Listed below are the elastic constant C13, Young's modulus, Poisson's ratio and lattice parameter a of 8 crystals of the NiAs type. None of the values is taken from experiment: each was calculated with PBEsol, with GPAW 26.7.0 used for the runs.

| crystal | C13 (GPa) | Young's modulus (GPa) | Poisson's ratio | a (Å) |
|---|---|---|---|---|
| HfSe | 95.5 | 226.7 | 0.2303 | 3.4164 |
| NiAs | 114.6 | 140.2 | 0.3492 | 3.6028 |
| NiSe | 101.6 | 84.0 | 0.3992 | 3.6524 |
| NiSb | 91.1 | 148.7 | 0.3097 | 3.9079 |
| ScTe | 67.7 | 93.0 | 0.2819 | 4.0267 |
| NiBi | 85.0 | 117.8 | 0.3172 | 4.0991 |
| PdTe | 86.3 | 66.3 | 0.4058 | 4.1525 |
| AuSn | 66.6 | 66.0 | 0.3808 | 4.3259 |

As a rule, though not without exceptions, the elastic constant C13 is lower for those crystals whose lattice parameter a is larger. Exceptions do occur. For PdTe, a lattice parameter a of 4.1525 Å is found together with an elastic constant C13 of 86.3 GPa, and for ScTe, a lattice parameter a of 4.0267 Å together with an elastic constant C13 of 67.7 GPa. Thus PdTe has the larger lattice parameter a, but its elastic constant C13 is higher. Along NiAs 3.6028 Å, NiSb 3.9079 Å, NiBi 4.0991 Å, where one element moves down its group while the rest is kept fixed, the lattice parameter a increases steadily.